This screening covers 9 crystals that contain boron. For each crystal, the birefringence, effective electron mass and minimum optical phonon frequency were computed at the PBE level using the unnamed code.

| crystal | structure | birefringence, extraordinary less ordinary index | electron mass (mₑ) | min. optical phonon at Γ (cm⁻¹) |
|---|---|---|---|---|
| CaSnB2O6 | R-3 | −0.15 | 0.706 | 163.49 |
| MgSnB2O6 | R-3 | −0.16 | 0.672 | 206.43 |
| SrSnB2O6 | R-3 | −0.15 | 0.661 | 114.20 |
| BPO4 | I-4 | 0.01 | 0.579 | 217.99 |
| ScAlB2N4 | P-42m | 0.15 | 0.547 | 250.40 |
| BN | wurtzite | 0.04 | 0.421 | 471.81 |
| B6P | R-3m | 0.00 | 0.383 | 328.00 |
| B6As | R-3m | 0.03 | 0.252 | 225.89 |
| B6Sb | R-3m | 0.07 | 0.219 | 160.78 |

Of all crystals listed, ScAlB2N4 has the highest birefringence (0.15). MgSnB2O6 has the lowest birefringence (-0.16). There is an inverse tendency between birefringence and effective electron mass. Crystals with a higher birefringence mostly show a smaller effective electron mass. Compare ScAlB2N4 with B6As. The birefringence is 0.15 for ScAlB2N4 and 0.03 for B6As. The effective electron mass, however, is 0.547 mₑ for ScAlB2N4 and 0.252 mₑ for B6As, so that of ScAlB2N4 is larger. The mean birefringence is -0.15 for the 3 crystals that contain tin. It is 0.05 for all other crystals listed.